**Films that contain selenium: work function, surface energy and density of states near the Fermi level**

For 9 films that contain selenium, the work function, surface energy and density of states near the Fermi level below were calculated with PBEsol in SIESTA.

\begin{tabular}{lrrrrr}
\hline
crystal & crystal structure & film & work function (eV) & surface energy (J/m²) & DOS within 0.2 eV of the Fermi level (states/eV per atom) \\
\hline
Ni2SeS(11-20) & P-6m2 & 3.5 Å & 4.91 & 0.386 & 1.01 \\
KNi2Se2(100) & I4/mmm & 3.9 Å & 4.22 & 0.572 & 0.87 \\
CoNiSe4(110) & P2/m & 8.7 Å & 4.75 & 0.628 & 0.82 \\
HfVSe4(001) & P2\_1/c & 11.9 Å & 5.03 & 0.740 & 0.44 \\
NbVSe4(001) & P2\_1/c & 11.5 Å & 4.95 & 0.760 & 0.58 \\
PdSe2(111) & Pa-3 & 7.2 Å & 5.46 & 0.801 & 0.65 \\
AuSe(010) & C2/m & 5.6 Å & 4.63 & 0.931 & 0.43 \\
PtTeSe(11-20) & P3m1 & 9.8 Å & 4.83 & 0.994 & 0.32 \\
Cu3Se2(100) & P-42\_1m & 9.4 Å & 5.53 & 1.302 & 0.68 \\
\hline
\end{tabular}

Where the density of states near the Fermi level is higher, the surface energy tends to be lower. The tendency does not hold for Cu3Se2(100) against HfVSe4(001). With a density of states near the Fermi level of 0.68 states/eV per atom against 0.44 states/eV per atom, Cu3Se2(100) still has a surface energy of 1.302 J/m², which is higher than the 0.740 J/m² of HfVSe4(001). The mean density of states near the Fermi level is 0.90 states/eV per atom among the 3 crystals that contain nickel and 0.52 states/eV per atom among the rest. Ni2SeS(11-20) has the highest density of states near the Fermi level in the table, 1.01 states/eV per atom. PtTeSe(11-20) has the lowest density of states near the Fermi level, 0.32 states/eV per atom.